The table lists the work function, maximum atomic spin moment and density of states near the Fermi level of 6 films with (111) faces that contain nickel, calculated with PBE in CP2K. The structures were relaxed beforehand with PBEsol, a different method.

```json
[
  {"crystal": "Ni(111)", "crystal structure": "fcc", "film": "4.0 Å", "work function (eV)": 4.94, "max. spin moment of an atom (μB)": 0.711, "DOS within 0.2 eV of the Fermi level (states/eV per atom)": 1.7},
  {"crystal": "Ni3Pt(111)", "crystal structure": "Cu3Au type", "film": "4.2 Å", "work function (eV)": 5.19, "max. spin moment of an atom (μB)": 0.782, "DOS within 0.2 eV of the Fermi level (states/eV per atom)": 1.6},
  {"crystal": "GaNi3(111)", "crystal structure": "Cu3Au type", "film": "4.1 Å", "work function (eV)": 4.89, "max. spin moment of an atom (μB)": 0.427, "DOS within 0.2 eV of the Fermi level (states/eV per atom)": 1.2},
  {"crystal": "Fe3Ni2Mo3(111)", "crystal structure": "–", "film": "8 Å, Mo at the surface", "work function (eV)": 5.29, "max. spin moment of an atom (μB)": 1.776, "DOS within 0.2 eV of the Fermi level (states/eV per atom)": 1.2},
  {"crystal": "MnNi3(111)", "crystal structure": "Cu3Au type", "film": "8.1 Å", "work function (eV)": 4.81, "max. spin moment of an atom (μB)": 3.869, "DOS within 0.2 eV of the Fermi level (states/eV per atom)": 1.0},
  {"crystal": "Fe3Ni2Pt3(111)", "crystal structure": "–", "film": "8 Å, Pt at the surface", "work function (eV)": 5.27, "max. spin moment of an atom (μB)": 2.767, "DOS within 0.2 eV of the Fermi level (states/eV per atom)": 0.8}
]
```

On the whole, the density of states near the Fermi level is lower where the maximum atomic spin moment is larger. One exception is Ni3Pt(111) compared with GaNi3(111): a larger maximum atomic spin moment (0.782 μB against 0.427 μB), but a higher density of states near the Fermi level (1.6 states/eV per atom against 1.2 states/eV per atom). MnNi3(111) tops the table in maximum atomic spin moment with 3.869 μB, while GaNi3(111) is at the bottom with 0.427 μB.